The table below holds the maximum atomic spin moment, change in volume per atom and distance to the site's neighbours for 13 manganese-doped crystals. All values are computed with PBEsol in the unnamed plane-wave code.

```
crystal     crystal structure                      defect  max. spin moment of an atom (μB)  change in volume (%)  mean distance to neighbours (Å)
Cu2ZnSnSe4                I-4  Mn-doped, cell of 32 atoms                             3.540                 -2.13                             2.40
CaF2                 fluorite  Mn-doped, cell of 24 atoms                             4.512                 -1.87                             2.28
SnO2                     Pa-3  Mn-doped, cell of 48 atoms                             2.586                 -1.59                             1.94
RuO2                 P4_2/mnm  Mn-doped, cell of 24 atoms                             2.199                 -1.43                             1.90
HfTiSi2Ge2               F222  Mn-doped, cell of 36 atoms                             1.627                 -1.04                             2.74
ThTi2O6                  C2/c  Mn-doped, cell of 36 atoms                             2.331                 -0.68                             1.89
Ti5Ge3               P6_3/mcm  Mn-doped, cell of 32 atoms                             2.985                 -0.56                             2.99
GaFe3                P6_3/mmc  Mn-doped, cell of 24 atoms                             2.133                 -0.52                             2.53
HfN                 rock salt  Mn-doped, cell of 32 atoms                             3.775                 -0.50                             2.26
Fe                        bcc  Mn-doped, cell of 32 atoms                             2.293                 -0.01                             2.40
CrMo3N4                 P-6m2  Mn-doped, cell of 32 atoms                             2.154                  0.33                             2.06
LaTiO3                   Pnma  Mn-doped, cell of 40 atoms                             3.873                  0.66                             2.08
MgGeO3                    R-3  Mn-doped, cell of 40 atoms                             4.146                  0.82                             2.16
```

The maximum atomic spin moment ranges from 1.627 μB for Mn-doped HfTiSi2Ge2 up to 4.512 μB for Mn-doped CaF2. In this table I see no clear relation between the maximum atomic spin moment and the distance to the site's neighbours. With maximum atomic spin moment values of 2.331 μB and 2.293 μB, Mn-doped ThTi2O6 and Mn-doped Fe are almost alike in this respect. Their distance to the site's neighbours values, 1.89 Å and 2.40 Å, are not.